## Crystals that contain scandium: elastic constant C44, longitudinal speed of sound and mean nearest-neighbour distance

I used UPET 0.3.1 with PET-OMat-S to calculate the elastic constant C44, longitudinal speed of sound and mean nearest-neighbour distance of 10 crystals that contain scandium, and the table lists the results.

```
crystal,structure,C44 (GPa),longitudinal speed of sound (km/s),mean nearest-neighbour distance (Å)
ScAl2In3N6,P31m,64.81,6.7,1.9998
ScAl2GaN4,P4mm,189.88,9.3,2.0208
ScAlBi2O6,R3,48.94,4.9,2.0362
ScGa3C3,P6_3/mmc,98.21,7.2,2.1025
ScIn2N3,P3m1,49.95,5.9,2.1468
ScRu3C,Pm-3m,127.67,6.9,2.2077
Sc4AlIn2N7,R3m,96.92,7.8,2.2352
Y3Sc2InN6,P3m1,93.55,7.3,2.3616
ScNbMnCo,P4mm,41.54,5.6,2.6437
ScTlS2,R-3m,26.96,4.0,2.7635
```

ScAl2GaN4 has the highest elastic constant C44 in the table, at 189.88 GPa, while ScTlS2 has the lowest, at 26.96 GPa. As a tendency, the longitudinal speed of sound and the elastic constant C44 rise together: the crystals whose longitudinal speed of sound is higher are mostly those whose elastic constant C44 is higher. Compared with ScRu3C, Sc4AlIn2N7 has a higher longitudinal speed of sound, 7.8 km/s against 6.9 km/s. Its elastic constant C44, however, is lower: 96.92 GPa for Sc4AlIn2N7 and 127.67 GPa for ScRu3C.